For this exercise we took 11 point defects in crystals that contain oxygen and calculated their maximum atomic spin moment and gap between filled and empty levels with HSE06, using the unnamed code. The results are in the table.

| crystal | crystal structure | defect | max. spin moment of an atom (μB) | gap between filled and empty levels (eV) |
|---|---|---|---|---|
| Ca2VO3 | C2/m | Cr-doped, cell of 48 atoms | 3.38 | 2.92 |
| TiO2 | rutile | 25% La | 0.81 | 2.58 |
| NbInO4 | P2/c | P-doped, cell of 24 atoms | 0.50 | 2.05 |
| LiNbO3 | R3c | 12.5% Si | 0.43 | 1.03 |
| Li2O | Pnma | P-doped, cell of 48 atoms | 0.41 | 1.67 |
| LuVO4 | I4_1/amd | 12.5% P | 0.40 | 1.50 |
| BeO | wurtzite | middle pair of P dopants, cell of 32 atoms | 0.32 | 1.86 |
| Al4CO4 | Cmc2_1 | 6.25% Pb | 0.32 | 1.56 |
| YGaO3 | P6_3cm | P-doped, cell of 30 atoms | 0.30 | 1.53 |
| HfNb3O6 | R-3 | La-doped, cell of 40 atoms | 0.17 | 0.77 |
| Sc6TeO12 | R-3 | Ti-doped, cell of 38 atoms | 0.16 | 1.36 |

The maximum atomic spin moment and the gap between filled and empty levels tended to move together. Crystals whose maximum atomic spin moment was larger mostly had a gap between filled and empty levels that was larger. Not all crystals followed this. Compared with BeO (middle pair of P dopants), LiNbO3 with 12.5% Si had a larger maximum atomic spin moment, 0.43 μB against 0.32 μB, and still a smaller gap between filled and empty levels, 1.03 eV against 1.86 eV. Looking down the gap between filled and empty levels column, we found the largest value for Cr-doped Ca2VO3 (2.92 eV) and the smallest for La-doped HfNb3O6 (0.77 eV). Among the crystals, 3 contain niobium. Their mean gap between filled and empty levels was 1.28 eV, while the others had a mean gap between filled and empty levels of 1.87 eV.